### Crystals of space group P3m1: calculated mean nearest-neighbour distance and density

The table below lists the mean nearest-neighbour distance and density of 17 crystals of space group P3m1, calculated with PBEsol in the unnamed plane-wave code. The mean atomic mass follows from the chemical formula, so it does not depend on the calculations.

| crystal | mean nearest-neighbour distance (Å) | mean atomic mass (u) | density (g/cm³) |
|---|---|---|---|
| TiAlCN | 1.9998 | 25.2 | 3.8 |
| CaTiN2 | 2.1278 | 29.0 | 3.9 |
| Al5InPN5 | 1.9318 | 29.2 | 3.9 |
| Al3InC2O2 | 1.9559 | 31.5 | 4.2 |
| AlGa2N3 | 1.9204 | 34.7 | 5.2 |
| AlCu | 2.5315 | 45.3 | 5.6 |
| Al4GaIn7N12 | 1.9968 | 47.9 | 5.9 |
| Al3SbAsN | 2.2340 | 48.6 | 4.0 |
| Al2In2P3N | 2.2999 | 48.8 | 4.0 |
| Ti2AlRu | 2.6223 | 55.9 | 6.0 |
| MnCo5Ni4 | 2.4227 | 58.4 | 9.4 |
| SiGe6C | 2.2615 | 59.5 | 5.0 |
| TaNbVC3 | 2.1542 | 60.1 | 9.7 |
| Sr3SiS | 3.0152 | 64.6 | 3.2 |
| AlGa3Sb4 | 2.6473 | 90.4 | 5.2 |
| Si7Pb5 | 2.5393 | 102.7 | 6.3 |
| Hg2TeSe | 2.6987 | 151.9 | 8.0 |

Crystals with a higher mean atomic mass tend to have a larger mean nearest-neighbour distance as well. The comparison of TaNbVC3 with AlCu departs from the trend: the mean atomic mass is 60.1 u for TaNbVC3 and 45.3 u for AlCu, but the mean nearest-neighbour distance is 2.1542 Å and 2.5315 Å, so TaNbVC3 has the smaller value. Among these crystals, Sr3SiS has the largest mean nearest-neighbour distance, at 3.0152 Å, and AlGa2N3 the smallest, at 1.9204 Å.